Below are the density, band gap and lattice parameter a of 13 crystals with the rock-salt structure. All values come from rSCAN calculations run in GPAW 26.7.0.

| crystal | density (g/cm³) | band gap (eV) | a (Å) |
|---|---|---|---|
| InP | 5.9 | 0.000 | 5.488 |
| CsH | 3.5 | 2.598 | 6.363 |
| NaCl | 2.2 | 5.934 | 5.604 |
| HfC | 12.7 | 0.000 | 4.640 |
| CsF | 4.7 | 6.086 | 6.008 |
| ZnTe | 6.8 | 0.000 | 5.721 |
| YN | 5.9 | 0.575 | 4.883 |
| VC | 5.9 | 0.000 | 4.148 |
| KH | 1.5 | 3.820 | 5.606 |
| WN | 16.2 | 0.000 | 4.325 |
| TlBr | 6.4 | 2.387 | 6.667 |
| AlN | 4.1 | 5.413 | 4.039 |
| KF | 2.6 | 6.947 | 5.292 |

A larger band gap is, as a rule, accompanied by a lower density. Compare CsF and KH: the band gap is 6.086 eV for CsF and 3.820 eV for KH, while the density is 4.7 g/cm³ and 1.5 g/cm³. So the crystal with the larger band gap here has the higher density. The same holds for TlBr and InP: although the band gap of TlBr is larger, at 2.387 eV against 0.000 eV for InP, the density of TlBr is higher, at 6.4 g/cm³ against 5.9 g/cm³.